Computed values of electron affinity, minimum direct gap and ionisation energy for films with (10-10) faces

Calculated values of electron affinity, minimum direct gap and ionisation energy are given below for 7 films with (10-10) faces. All were obtained with TPSS using VASP 6.6.1. Structural relaxation was carried out in advance with PBE.

| crystal | crystal structure | film | electron affinity (eV) | minimum direct gap (eV) | ionisation energy (eV) |
|---|---|---|---|---|---|
| CdS(10-10) | P6_3mc | 10.9 Å | 4.4 | 1.3 | 5.765 |
| InAs(10-10) | wurtzite | 15.1 Å | 4.4 | 0.4 | 4.867 |
| HfSiO4(10-10) | P6_3mc | 5.1 Å | 2.9 | 4.7 | 7.636 |
| AlN(10-10) | wurtzite | 13.5 Å | 2.8 | 2.9 | 5.613 |
| MgO(10-10) | wurtzite | 11.5 Å | 2.4 | 3.1 | 5.372 |
| CsCdBr3(10-10) | P6_3/mmc | 6.8 Å | 2.4 | 3.5 | 5.892 |
| LiI(10-10) | wurtzite | 4.0 Å | 1.6 | 5.1 | 6.705 |

Where the minimum direct gap is larger, the ionisation energy is, as a rule, higher too. This tendency is not followed by MgO(10-10) and CdS(10-10). Although MgO(10-10) has the larger minimum direct gap (3.1 eV against 1.3 eV), its ionisation energy is lower (5.372 eV against 5.765 eV).